Net spin moments per atom of crystals that contain lanthanum

For 10 crystals that contain lanthanum, the net spin moments per atom were calculated with r2SCAN using the unnamed plane-wave code and are given below. Prior to these calculations, the structures were relaxed with PBE. The mean atomic mass is not a result of the calculations but follows from the chemical formula.

```
crystal       structure  mean atomic mass (u)  net moment per atom (μB)
LaMnO3             R-3c                    48                       0.8
La2NiS4          I4/mmm                    66                       0.2
LaGd3O6              Pm                    71                       2.1
La4CoPdO8          C2/m                    61                       0.2
LiLa2RuO6        P2_1/c                    48                       0.3
La2NiSnO6        P2_1/c                    55                       0.2
LaErAsP             R3m                   103                       0.7
La2NiSiO6           P-1                    46                       0.2
LaMn2Ir2As12       C2/m                    90                       0.1
LiLaVO4          P4/nmm                    37                       0.1
```

Within this set, the mean atomic mass gives no clear indication of the net spin moment per atom.